The table below lists density and lattice parameter a for 7 crystals of space group P-62m that contain lead. All values were calculated with SevenNet-0 in SevenNet.

```
crystal      density (g/cm³)  a (Å)
Mg10ZnPb                 3.1  5.497
Hf3Fe3Ge2Pb             11.8  6.535
HfFePb                  12.5  6.575
Zr3Cu4Pb2                9.4  6.792
ThFePb                  12.3  7.439
V10Si3Pb3                8.0  7.447
YGaPb                    8.1  7.843
```

YGaPb comes out with the largest lattice parameter a, 7.843 Å. At the other end is Mg10ZnPb, with 5.497 Å. There is no clear link between lattice parameter a and density among these crystals. The lattice parameter a hardly differs between ThFePb and V10Si3Pb3 (7.439 Å and 7.447 Å). The density does: 12.3 g/cm³ for ThFePb, 8.0 g/cm³ for V10Si3Pb3.